# Calculated density of states near the Fermi level, mean nearest-neighbour distance and formation energy of crystals that contain silicon

Calculations with LDA, carried out in SIESTA, gave the density of states near the Fermi level, mean nearest-neighbour distance and formation energy of 11 crystals that contain silicon shown in the table. The values of mean atomic mass were taken from the formulas and were not part of the computed results.

```
crystal      structure  mean atomic mass (u)  DOS within 0.2 eV of the Fermi level (states/eV per atom)  mean nearest-neighbour distance (Å)  formation energy (eV/atom)
NbAlSiC          P-3m1                 40.00                                                       0.43                               2.2688                       -0.05
Ti2Si3C5           R3m                 24.00                                                       0.34                               1.8017                        0.30
WSiC2             P3m1                 58.99                                                       0.33                               1.9290                        0.22
Ni2PdRuSi4          Pm                 54.65                                                       0.21                               2.3039                       -0.63
Ti3IrSi4            Pm                 56.02                                                       0.55                               2.4565                       -0.72
Si4Ge5Sn           R3m                 59.42                                                       0.07                               2.4212                        0.06
SiC          NiAs type                 20.05                                                       0.12                               2.0221                        0.46
Ni2Ru2SiGe3         Pm                 70.69                                                       0.42                               2.3635                       -0.34
CoPdSi2           P2_1                 55.38                                                       0.41                               2.3651                       -0.54
PdPt2IrSi4          Pm                100.14                                                       0.22                               2.4059                       -0.72
PtIr3Si3Ge          Pm                116.08                                                       0.24                               2.4000                       -0.66
```

Crystals with a higher formation energy generally had a smaller mean nearest-neighbour distance, although the trend was not strict. The trend was broken by Si4Ge5Sn and Ni2PdRuSi4: although the formation energy was higher for Si4Ge5Sn (0.06 eV/atom) than for Ni2PdRuSi4 (-0.63 eV/atom), the mean nearest-neighbour distance of Si4Ge5Sn was larger, at 2.4212 Å against 2.3039 Å. The mean nearest-neighbour distance ranged from 1.8017 Å for Ti2Si3C5 to 2.4565 Å for Ti3IrSi4.